**Crystals with the Heusler structure that contain platinum: calculated Fermi velocity, minimum optical phonon frequency, lattice parameter a and maximum zone-centre phonon frequency without LO shift**

The table lists the Fermi velocity, minimum optical phonon frequency, lattice parameter a and maximum zone-centre phonon frequency without LO shift of 6 crystals with the Heusler structure that contain platinum, calculated at the LDA level with GPAW.

<table>
<tr><th>crystal</th><th>mean Fermi velocity (×10⁵ m/s)</th><th>min. optical phonon at Γ (cm⁻¹)</th><th>a (Å)</th><th>max. phonon at Γ, no LO shift (cm⁻¹)</th></tr>
<tr><td>TiCu2Pt</td><td>2.9</td><td>163.5</td><td>5.908</td><td>252.2</td></tr>
<tr><td>LiAl2Pt</td><td>10.1</td><td>198.4</td><td>5.998</td><td>432.0</td></tr>
<tr><td>YPt2Sn</td><td>7.3</td><td>41.2</td><td>6.668</td><td>178.8</td></tr>
<tr><td>VGaPt2</td><td>2.6</td><td>38.0</td><td>6.111</td><td>196.3</td></tr>
<tr><td>HfPt2Sn</td><td>6.4</td><td>41.3</td><td>6.520</td><td>143.2</td></tr>
<tr><td>TaGaPt2</td><td>5.2</td><td>33.8</td><td>6.274</td><td>149.0</td></tr>
</table>

- A larger lattice parameter a is, for the most part, accompanied by a lower maximum zone-centre phonon frequency without LO shift.
- A counterexample is given by LiAl2Pt and TiCu2Pt. With a lattice parameter a of 5.998 Å, LiAl2Pt exceeds TiCu2Pt (5.908 Å) in this respect, but its maximum zone-centre phonon frequency without LO shift, 432.0 cm⁻¹, is higher than the 252.2 cm⁻¹ found for TiCu2Pt.
- The lattice parameter a ranges from 5.908 Å for TiCu2Pt to 6.668 Å for YPt2Sn.